For 16 crystals of space group P3m1, we calculated the mean nearest-neighbour distance and density with r2SCAN+rVV10, using VASP. The results are given below. Unlike the other columns, the mean atomic mass is derived from the formula rather than calculated.

| crystal | mean nearest-neighbour distance (Å) | density (g/cm³) | mean atomic mass (u) |
|---|---|---|---|
| AlGa2P3 | 2.36 | 3.556 | 43.23 |
| InB2SbN2 | 1.88 | 6.553 | 47.70 |
| Al3B3As2N4 | 1.76 | 3.919 | 26.60 |
| TaSnPbC | 2.37 | 10.248 | 129.72 |
| W4Te3Se3S2 | 2.56 | 9.015 | 118.27 |
| AlIn3Sb4 | 2.76 | 5.347 | 107.31 |
| NbSnSe3S | 2.63 | 5.747 | 80.10 |
| AlIn3As4 | 2.56 | 5.208 | 83.89 |
| AlIn3P4 | 2.47 | 4.261 | 61.92 |
| InBPN | 2.12 | 4.780 | 42.65 |
| Pt2TeSe2S | 2.53 | 9.069 | 117.96 |
| HfMoTeSe3 | 2.64 | 7.396 | 106.49 |
| TiPt2Te3Se3 | 2.61 | 8.062 | 117.53 |
| HfMoTeS3 | 2.53 | 6.443 | 83.04 |
| ZrPd4Te5Se5 | 2.66 | 7.330 | 103.32 |
| Ge5PbC2 | 2.20 | 6.111 | 74.30 |

Crystals with a higher mean atomic mass tend to have a higher density as well. Compared with InB2SbN2, AlIn3As4 has a higher mean atomic mass (83.89 u against 47.70 u) but a lower density (5.208 g/cm³ against 6.553 g/cm³), contrary to the trend. The volume per atom of AlIn3As4, 26.7 Å³, exceeds that of InB2SbN2, 12.1 Å³. This accounts for the lower density of AlIn3As4, even though its atoms are heavier. In the series AlIn3P4 4.261 g/cm³, AlIn3As4 5.208 g/cm³, AlIn3Sb4 5.347 g/cm³, the density rises at each step down the group.